Band gaps for a set of crystals of three elements

The unnamed code was used to compute the band gaps of 8 crystals of three elements with HSEsol. The table collects the results. A separate method, rVV10, was used earlier to relax the crystal structures. The mean atomic mass is simply worked out from the chemical formula, not from the calculations.

| crystal | band gap (eV) | mean atomic mass (u) |
|---|---|---|
| CrMoO6 (P2_1/m) | 2.69 | 30 |
| WMo3O12 (Pm) | 2.59 | 41 |
| MgGeO2 (P4/nmm) | 2.37 | 32 |
| WMo3S8 (P-6m2) | 1.35 | 61 |
| WMo3Se8 (P-6m2) | 1.29 | 92 |
| WMo3Te8 (P-6m2) | 1.11 | 124 |
| Sc2Ge2Te5 (P-3m1) | 1.10 | 97 |
| VPtTe4 (P2/m) | 0.00 | 126 |

The band gap ranges from 0.00 eV for VPtTe4 up to 2.69 eV for CrMoO6. Crystals with a higher mean atomic mass mostly have a smaller band gap. The rule is not strict, though. The tendency does not hold for WMo3O12 and MgGeO2. With 41 u against 32 u, WMo3O12 has the higher mean atomic mass, but with 2.59 eV against 2.37 eV, its band gap is larger. Compare WMo3Te8 and VPtTe4. Their mean atomic mass barely differs: 124 u against 126 u. Their band gap does: 1.11 eV against 0.00 eV.